### Calculated maximum atomic spin moment and distance to the site's neighbours of point defects in crystals that contain chlorine

The table lists the maximum atomic spin moment and distance to the site's neighbours of 11 point defects in crystals that contain chlorine, calculated with PBE+D3(BJ) in VASP.

\begin{tabular}{lrrrr}
\hline
crystal & crystal structure & defect & max. spin moment of an atom (μB) & mean distance to neighbours (Å) \\
\hline
ZrNCl & R-3m & Se-doped, cell of 24 atoms & 0.299 & 2.999 \\
CuBiSCl2 & Cmcm & 16.7\% Sn & 0.122 & 2.980 \\
CdCl2 & R-3m & In-doped, cell of 36 atoms & 0.387 & 2.769 \\
HfCl4 & P2/c & Se-doped, cell of 30 atoms & 0.492 & 2.712 \\
ZrCl4 & P2/c & S-doped, cell of 30 atoms & 0.482 & 2.604 \\
ScCl3 & R-3 & 25\% Zr & 0.458 & 2.523 \\
ZrTiCl6 & P-31m & 5.56\% Se & 0.195 & 2.485 \\
NiCl2 & R-3m & 12.5\% Se, −4.5\% biaxial strain in the (0001) plane & 1.410 & 2.362 \\
CuCl2 & C2/m & 16.7\% Au & 0.473 & 2.337 \\
MnCl2 & P4\_2/nmc & Cu-doped, cell of 24 atoms & 4.245 & 2.284 \\
BeCl2 & Ibam & 5\% Se & 0.518 & 2.208 \\
\hline
\end{tabular}

Among these crystals, the distance to the site's neighbours is largest for Se-doped ZrNCl, at 2.999 Å, and smallest for BeCl2 with 5% Se, at 2.208 Å. In general, the maximum atomic spin moment is smaller where the distance to the site's neighbours is larger. Se-doped HfCl4 does not follow this tendency: its distance to the site's neighbours is larger than that of ZrTiCl6 with 5.56% Se (2.712 Å compared with 2.485 Å), yet its maximum atomic spin moment is larger (0.492 μB compared with 0.195 μB).